# Computed values of formation energy and volume per atom for crystals of space group Fmm2 that contain chlorine

We start with 8 crystals of space group Fmm2 that contain chlorine. Their formation energy and volume per atom were calculated with PBEsol in GPAW, and the table shows the results. The mean atomic mass in the table is not a calculated result. It follows directly from the chemical formula.

```
crystal	formation energy (eV/atom)	volume per atom (Å³)	mean atomic mass (u)
Zn4Cd2Hg2P4Br3Cl	-0.39	25.388	80.4
Cs2Au2Br3Cl3	-1.07	31.242	100.6
K2OsBr3Cl3	-1.12	27.360	68.3
Rb2OsBr3Cl3	-1.15	28.703	78.6
Cs2In2Br3Cl3	-1.44	34.345	84.2
Rb2KAsCl3F3	-2.01	24.788	44.8
Cs2SiCl3F3	-2.41	25.693	50.8
LuYCl3F3	-3.15	26.028	53.4
```

Of all the crystals in the table, Cs2In2Br3Cl3 has the largest volume per atom, at 34.345 Å³, and Rb2KAsCl3F3 the smallest volume per atom, at 24.788 Å³. A higher mean atomic mass and a larger volume per atom tend to go together in these crystals, even if not every crystal fits the pattern. Not every pair follows this pattern. Compare Zn4Cd2Hg2P4Br3Cl and K2OsBr3Cl3: Zn4Cd2Hg2P4Br3Cl has the higher mean atomic mass, 80.4 u to 68.3 u, and still its volume per atom, 25.388 Å³, is smaller than the 27.360 Å³ of K2OsBr3Cl3.

Calculations of this kind do not tell us whether all of these crystals can actually be made, and some of them exist only on paper.